Density of states near the Fermi level and Fermi velocity across crystals that contain molybdenum

For 10 crystals that contain molybdenum I calculated the density of states near the Fermi level and Fermi velocity with WC, using GPAW, and collected the results in the table below. The crystal structures were relaxed beforehand with PBEsol, not with the method used for these values. The mean atomic mass column needs no calculation at all, since the formula fixes it.

```
crystal         DOS within 0.2 eV of the Fermi level (states/eV per atom)  mean Fermi velocity (×10⁵ m/s)  mean atomic mass (u)
MoSiC (I4mm)                                                        0.412                             4.7                 45.35
VMoC (R3m)                                                          0.791                             3.5                 52.97
NbMoN2 (R-3m)                                                       0.653                             5.4                 54.22
NbMoN2 (P-3m1)                                                      0.388                             6.0                 54.22
RuMoN2 (R-3m)                                                       0.688                             4.6                 56.26
MoP (WC type)                                                       0.390                             6.2                 63.46
CoCu2Mo (P4mm)                                                      0.722                             3.2                 70.49
NbMo3 (Cmmm)                                                        0.502                             7.2                 95.19
NbW2Mo (P4mm)                                                       0.452                             7.4                139.13
TaW2Mo (P2/m)                                                       0.376                             7.7                161.15
```

On the whole, density of states near the Fermi level and Fermi velocity move in opposite directions here. Where the density of states near the Fermi level is higher, the Fermi velocity is usually lower. NbW2Mo and NbMoN2 (P-3m1) go against the trend. The density of states near the Fermi level is higher for NbW2Mo (0.452 states/eV per atom versus 0.388 states/eV per atom), but the Fermi velocity of NbW2Mo (7.4 ×10⁵ m/s) is higher than that of NbMoN2 (P-3m1) (6.0 ×10⁵ m/s). We see the same kind of exception with NbMo3 and MoSiC. Although the density of states near the Fermi level of NbMo3 is higher (0.502 states/eV per atom against 0.412 states/eV per atom), its Fermi velocity is higher: 7.2 ×10⁵ m/s for NbMo3 versus 4.7 ×10⁵ m/s for MoSiC. The density of states near the Fermi level ranges from 0.376 states/eV per atom for TaW2Mo up to 0.791 states/eV per atom for VMoC.